This entry collects effective electron mass and minimum direct gap of 9 crystals that contain indium. We calculated everything with LDA, using CP2K. All geometries had been relaxed with r2SCAN before this step. Mean atomic mass comes straight from the formula, not from the calculations.

| crystal | structure | electron mass (mₑ) | mean atomic mass (u) | minimum direct gap (eV) |
|---|---|---|---|---|
| GaInF6 | R-3 | 0.50 | 37.32 | 4.3 |
| Sc2GaInO6 | R3 | 0.43 | 37.04 | 3.2 |
| InBO3 | R-3c | 0.45 | 34.73 | 3.1 |
| In3BiS6 | P2_1/m | 0.41 | 74.58 | 1.4 |
| AlGaIn2O6 | Cm | 0.21 | 42.23 | 1.4 |
| GaInCu2O4 | C2/m | 0.45 | 46.95 | 0.6 |
| YScInN3 | I4mm | 0.27 | 48.45 | 0.6 |
| YIn5N6 | P31m | 0.09 | 62.25 | 0.5 |
| GaIn5P6 | P-4m2 | 0.04 | 69.14 | 0.4 |

Of all crystals in the table, GaInF6 has the largest effective electron mass (0.50 mₑ) and GaIn5P6 the smallest effective electron mass (0.04 mₑ). Roughly speaking, effective electron mass follows minimum direct gap: a larger minimum direct gap mostly goes with a larger effective electron mass. Compare In3BiS6 with GaInCu2O4: minimum direct gap is 1.4 eV and 0.6 eV, effective electron mass is 0.41 mₑ and 0.45 mₑ. So In3BiS6 has the larger minimum direct gap but the smaller effective electron mass.